Films that contain tin: mean nearest-neighbour distance, surface energy and work function

Listed here are 8 films that contain tin together with their mean nearest-neighbour distance, surface energy and work function. The calculations used LDA as implemented in Quantum ESPRESSO.

| crystal | crystal structure | film | mean nearest-neighbour distance (Å) | surface energy (J/m²) | work function (eV) |
|---|---|---|---|---|---|
| AgAu2Sn(11-20) | P-6m2 | 6.2 Å | 2.71 | 0.9 | 4.742 |
| Ag2PdSn(100) | Pmmn | 4.6 Å | 2.68 | 1.1 | 4.671 |
| RhSn(001) | P2_13 | 10.2 Å | 2.62 | 1.3 | 4.671 |
| AuSn4(110) | Ccce | 11.4 Å | 2.77 | 0.6 | 4.377 |
| CuSn(10-10) | NiAs type | 7.1 Å | 2.51 | 1.1 | 4.431 |
| Sn2AsI(11-20) | R-3m | 8.5 Å | 2.83 | 0.4 | 4.485 |
| YSn3(111) | Cu3Au type | 5.3 Å | 3.18 | 0.7 | 4.122 |
| SnPb4Se5(100) | I4/mmm | 6.4 Å | 2.83 | 0.6 | 4.335 |

On the whole, mean nearest-neighbour distance runs against surface energy: where the surface energy is higher, the mean nearest-neighbour distance tends to be smaller. Compare YSn3(111) with AuSn4(110). YSn3(111) has the higher surface energy, 0.7 J/m² against 0.6 J/m², and still its mean nearest-neighbour distance of 3.18 Å is larger than the 2.77 Å of AuSn4(110). At the top of the range in surface energy stands RhSn(001) with 1.3 J/m². At the bottom stands Sn2AsI(11-20) with 0.4 J/m².